This table collects lattice parameter a and maximum zone-centre phonon frequency without LO shift for 9 crystals of space group P-4m2 that contain antimony, all obtained from PBE calculations in the unnamed plane-wave code.

| crystal | a (Å) | max. phonon at Γ, no LO shift (cm⁻¹) |
|---|---|---|
| Ga2SbAs | 4.23 | 223.31 |
| Al6BiSb5 | 4.43 | 324.24 |
| In2SbN | 3.95 | 372.70 |
| Tl6BiSb5 | 4.83 | 130.04 |
| GaSbAs2 | 4.19 | 203.28 |
| Al2GaBiSb4 | 4.48 | 302.41 |
| In2SbP | 4.44 | 265.41 |
| GaBSb2 | 4.02 | 489.67 |
| ZnSnSb2 | 4.54 | 186.52 |

Sorting by maximum zone-centre phonon frequency without LO shift shows a tendency: a higher maximum zone-centre phonon frequency without LO shift is usually paired with a smaller lattice parameter a. The tendency does not hold for Al2GaBiSb4 and GaSbAs2. Although Al2GaBiSb4 has the higher maximum zone-centre phonon frequency without LO shift, 302.41 cm⁻¹ against 203.28 cm⁻¹, its lattice parameter a of 4.48 Å is larger than the 4.19 Å of GaSbAs2.